**Data set of crystals that contain iron with volume per atom and formation energy**

Listed below are the volume per atom and formation energy of 13 crystals that contain iron, as calculated with PBE+U in VASP 6.6.1. The mean atomic mass is not a result of the calculations. It follows directly from the chemical formula.

| crystal | structure | mean atomic mass (u) | volume per atom (Å³) | formation energy (eV/atom) |
|---|---|---|---|---|
| Cs2RbFeO3 | P2_13 | 65.0 | 27.6 | -1.49 |
| VMnFeO4 | C2/c | 32.2 | 11.5 | -2.08 |
| V4Mn2Fe3O18 | P-1 | 28.5 | 11.7 | -2.00 |
| TiMn4Fe3O12 | Im-3 | 31.4 | 10.3 | -1.81 |
| Mn3FeSiO7 | P6_3 | 30.1 | 11.7 | -2.20 |
| Gd3GaFeS7 | P6_3 | 68.5 | 20.7 | -1.75 |
| VFeO2F4 | P3_1 | 26.8 | 13.6 | -2.46 |
| Na3Li2FeF8 | R-3m | 20.8 | 12.9 | -2.94 |
| CsFeAs3O9 | P-6c2 | 39.8 | 17.1 | -1.71 |
| RbFeP3O9 | R3 | 27.0 | 16.7 | -2.58 |
| Cs2Fe3AgF12 | C2/m | 42.7 | 17.5 | -2.65 |
| K4Na5Fe3F18 | P-3m1 | 26.0 | 15.5 | -2.90 |
| Na3FeAgO3 | Cc | 35.1 | 16.1 | -1.31 |

On the whole, mean atomic mass follows formation energy: where the formation energy is higher, the mean atomic mass tends to be higher. Not every pair follows this. V4Mn2Fe3O18 has a higher formation energy than Cs2Fe3AgF12, -2.00 eV/atom against -2.65 eV/atom, yet its mean atomic mass is lower: 28.5 u against 42.7 u. The highest formation energy in the table belongs to Na3FeAgO3, at -1.31 eV/atom, and the lowest to Na3Li2FeF8, at -2.94 eV/atom.